To get a feel for how such data can be read, we start from a table of 10 crystals of space group R-3. Their band gaps were calculated with SCAN in GPAW 26.7.0. The structures used here were not relaxed with the same method but had been relaxed beforehand with PBE. The mean atomic mass is listed only for comparison, since it can be found from the formula without any calculation.

```
crystal    mean atomic mass (u)  band gap (eV)
TaAg2SbO6                 61.44            2.1
AlInS3                    47.60            1.8
Li2TaSbO6                 41.26            3.5
Li2NbBiO6                 41.18            1.6
RbAsF6                    34.30            5.9
KAsF6                     28.50            6.0
ZnSiO3                    28.29            4.2
NaAsF6                    26.49            5.8
LiAsF6                    24.48            5.7
MgSiO3                    20.08            6.6
```

Reading down the column, we find that the band gap is largest for MgSiO3, at 6.6 eV, and smallest for Li2NbBiO6, at 1.6 eV. In most cases, the crystal with the larger band gap of a pair is also the one whose mean atomic mass is lower, so one property tends to fall as the other rises. We should not expect the rule to hold for every pair. For KAsF6 and LiAsF6, the band gap values are 6.0 eV and 5.7 eV, so KAsF6 has the larger one, but the mean atomic mass values are 28.50 u and 24.48 u, and the mean atomic mass of KAsF6 is higher. We see the same kind of exception when we compare TaAg2SbO6 with Li2NbBiO6. The band gap of TaAg2SbO6 is larger, 2.1 eV rather than 1.6 eV, but its mean atomic mass is higher, with 61.44 u for TaAg2SbO6 and 41.18 u for Li2NbBiO6. In LiAsF6 5.7 eV, NaAsF6 5.8 eV, KAsF6 6.0 eV, RbAsF6 5.9 eV, one element is exchanged for the next member of its group, yet the band gap follows no single direction along the series. It can also help to split the table into groups. The 4 crystals that contain arsenic have a mean band gap of 5.8 eV, while the rest have a mean of 3.3 eV.